# Tabulated density, net spin moment per atom and mean nearest-neighbour distance of crystals of space group Immm

Listed below are 8 crystals of space group Immm together with their density, net spin moment per atom and mean nearest-neighbour distance. These values were obtained from LDA calculations in VASP 6.6.1.

```
crystal   density (g/cm³)  net moment per atom (μB)  mean nearest-neighbour distance (Å)
CoNi2O3             7.470                       0.1                               2.0145
Fe2MoB4             7.479                       0.2                               1.9160
Li2CuO2             3.913                       0.2                               1.9058
HfGa6Fe6            9.381                       0.7                               2.4673
ZrGa6Fe6            8.450                       0.7                               2.4708
YGa6Fe6             8.228                       0.7                               2.4886
ScGa6Fe6            7.983                       0.7                               2.4663
Co3Cu2              9.738                       0.9                               2.4124
```

At 9.738 g/cm³, the density of Co3Cu2 is the highest in this set. That of Li2CuO2, at 3.913 g/cm³, is the lowest. A tendency is apparent: where the density is higher, the net spin moment per atom is usually larger as well. This does not hold for CoNi2O3 and Li2CuO2. The density is 7.470 g/cm³ for CoNi2O3 and 3.913 g/cm³ for Li2CuO2, whereas the net spin moment per atom is 0.1 μB for CoNi2O3 and 0.2 μB for Li2CuO2, so that the net spin moment per atom of CoNi2O3 is smaller.

With LDA, volumes generally come out slightly too small, which makes the densities slightly too high.